**Computed volume per atom, density and minimum optical phonon frequency of crystals of space group Pmm2**

Calculations with EAM in LAMMPS 22 Jul 2025 provided the volume per atom, density and minimum optical phonon frequency of the 11 crystals of space group Pmm2 collected in the following table.

| crystal | volume per atom (Å³) | density (g/cm³) | min. optical phonon at Γ (cm⁻¹) |
|---|---|---|---|
| FeCoAu | 13.196 | 13.077 | 48.88 |
| Fe4Co3Ni | 11.320 | 8.414 | 74.69 |
| ZrCo6Mo | 12.559 | 8.937 | 52.12 |
| Co5Cu3 | 11.392 | 8.842 | 84.89 |
| Fe2Ni3PdPt2 | 12.341 | 13.193 | 92.90 |
| FeCo2Ni4Cu | 11.157 | 8.781 | 147.97 |
| FeCoNi | 11.221 | 8.557 | 62.02 |
| Ag7Pd | 16.849 | 10.613 | 50.41 |
| Co2Ni6Pd3Pt | 12.298 | 11.076 | 75.55 |
| Fe2Co2Ni3Pt | 11.387 | 10.950 | 110.85 |
| Fe2CoNi3Pd2 | 12.239 | 9.490 | 116.04 |

- As a rule, though with some deviations, the crystals whose density is higher are also those whose volume per atom is larger.
- Fe2Ni3PdPt2 and Ag7Pd do not follow the tendency. The density is 13.193 g/cm³ for Fe2Ni3PdPt2 and 10.613 g/cm³ for Ag7Pd, so higher for Fe2Ni3PdPt2, while the volume per atom of Fe2Ni3PdPt2 (12.341 Å³) is smaller than that of Ag7Pd (16.849 Å³).
- For any crystal, density follows from two quantities: the mean atomic mass and the volume per atom. Dividing the former, in u, by the latter, in Å³, and multiplying by 1.6605 gives the density in g/cm³.
- Taken as a group, the 7 crystals that contain nickel reach a mean volume per atom of 11.709 Å³. The mean for the rest of the table is 13.499 Å³.